Maximum shift of a host atom, density of states near the Fermi level and outward shift of the neighbours of point defects in crystals that contain zirconium

VASP was used with PBEsol to calculate maximum shift of a host atom, density of states near the Fermi level and outward shift of the neighbours. The calculations cover 14 point defects in crystals that contain zirconium. The table below gives the results.

```
crystal,crystal structure,defect,max. shift of a host atom (Å),DOS within 0.4 eV of the Fermi level (states/eV per atom),mean outward shift of neighbours (Å)
Zr3TaC4,R-3m,"Zr-on-Ta antisite, cell of 32 atoms",0.0,0.209,0.05
ZrN,rock salt,"N vacancy, cell of 31 atoms",0.1,0.350,0.05
ZrTa2C3,I4/mmm,"Zr vacancy, cell of 29 atoms",0.1,0.271,0.02
ZrTiSi2,Pmc2_1,"Ti-on-Zr antisite, cell of 32 atoms",0.1,0.385,-0.05
ZrHfCN,P4/mmm,"C vacancy, cell of 31 atoms",0.1,0.249,0.08
ZrHfN2,P4/nmm,"Hf vacancy, cell of 31 atoms",0.1,0.269,0.08
ZrTi3Si8,C222,"Ti vacancy (10-fold site), cell of 35 atoms",0.1,0.408,-0.03
ZrTiNO,R3m,"Zr vacancy, cell of 27 atoms",0.1,0.383,0.05
ZrHf2W3N6,P-6,"W vacancy (6-fold site), cell of 35 atoms",0.1,0.176,0.13
Zr3MoC4,R-3m,"C vacancy (next to 6 Zr), cell of 31 atoms",0.1,0.292,0.07
Zr5Al2C3,R-3m,"Zr vacancy (site 1 of 3), cell of 29 atoms",0.2,0.433,0.15
ZrTiPTe2,–,"Te-on-P antisite, sheet, cell of 35 atoms",0.3,0.393,0.25
Zr3Hf2Pb,P-6m2,"Pb vacancy, cell of 23 atoms",0.5,1.015,-0.01
ZrTiPd2Si4,Pm,"Si vacancy (site 2 of 4), cell of 31 atoms",0.5,0.511,-0.07
```

The density of states near the Fermi level ranges from 0.176 states/eV per atom for the W vacancy in ZrHf2W3N6 to 1.015 states/eV per atom for the Pb vacancy in Zr3Hf2Pb. As a rule, the density of states near the Fermi level is higher in crystals whose maximum shift of a host atom is larger. The W vacancy in ZrHf2W3N6 and the Zr-on-Ta antisite in Zr3TaC4 are an example of an exception. Although the maximum shift of a host atom of the W vacancy in ZrHf2W3N6 is larger, at 0.1 Å against 0.0 Å, its density of states near the Fermi level is lower, at 0.176 states/eV per atom against 0.209 states/eV per atom.